For 6 lithium vacancies in crystals that contain oxygen, the table gives the maximum gap near the Fermi level, outward shift of the neighbours and maximum shift of a host atom as calculated with PBEsol in Quantum ESPRESSO 7.5.

```
crystal    crystal structure                                      defect  max. gap near the Fermi level (eV)  mean outward shift of neighbours (Å)  max. shift of a host atom (Å)
LiAlO2              P4_12_12                Li vacancy, cell of 31 atoms                                 4.6                                  0.13                            0.2
NaLiNb2O6                 R3                Li vacancy, cell of 39 atoms                                 2.9                                  0.12                            0.2
Li2O            antifluorite                Li vacancy, cell of 23 atoms                                 5.3                                  0.09                            0.2
Li4CrMoO8               Amm2  Li vacancy (site 2 of 3), cell of 27 atoms                                 2.7                                  0.06                            0.1
LiO                    P-62m  Li vacancy (site 1 of 2), cell of 35 atoms                                 2.1                                  0.06                            0.2
LiCu3O2                 R-3m                Li vacancy, cell of 23 atoms                                 1.3                                 -0.11                            0.1
```

Crystals with a larger maximum gap near the Fermi level mostly have a larger outward shift of the neighbours as well. Compare the Li vacancy in Li2O with the Li vacancy in LiAlO2: the maximum gap near the Fermi level is 5.3 eV and 4.6 eV, so the Li vacancy in Li2O has the larger maximum gap near the Fermi level. The outward shift of the neighbours of the Li vacancy in Li2O (0.09 Å) is nevertheless smaller than that of the Li vacancy in LiAlO2 (0.13 Å). The maximum gap near the Fermi level ranges from 1.3 eV for the Li vacancy in LiCu3O2 to 5.3 eV for the Li vacancy in Li2O.